This table holds calculated band gaps for 8 crystals that contain arsenic. The calculations used LDA and were run in SIESTA. The crystal structures were relaxed beforehand with PBE. Mean atomic mass comes from the chemical formula, not from the calculations.

| crystal | structure | mean atomic mass (u) | band gap (eV) |
|---|---|---|---|
| In5As2P2N | R3m | 80.0 | 0.0 |
| GaAlAs2 | Pmn2_1 | 61.6 | 0.8 |
| Y4CdAs4S | R3m | 80.0 | 0.9 |
| Sr2Pd4SbAs2P | P4mm | 90.3 | 0.0 |
| SnAs2Te2S2 | I-4m2 | 84.0 | 0.0 |
| Li6AsP | P-6m2 | 18.4 | 0.6 |
| Al2In2SbAs3 | Fmm2 | 78.8 | 0.2 |
| ZnPt5As | P4/mmm | 159.4 | 0.0 |

The mean atomic mass and the band gap tend to move in opposite directions in this table. An exception: Y4CdAs4S has a higher mean atomic mass than Li6AsP (80.0 u against 18.4 u), yet its band gap of 0.9 eV is larger than the 0.6 eV of Li6AsP. Compare Y4CdAs4S (mean atomic mass 80.0 u, band gap 0.9 eV) with Al2In2SbAs3 (mean atomic mass 78.8 u, band gap 0.2 eV). The mean atomic masses are close, the band gaps clearly differ. The band gaps here come from LDA. They are usually smaller than measured values.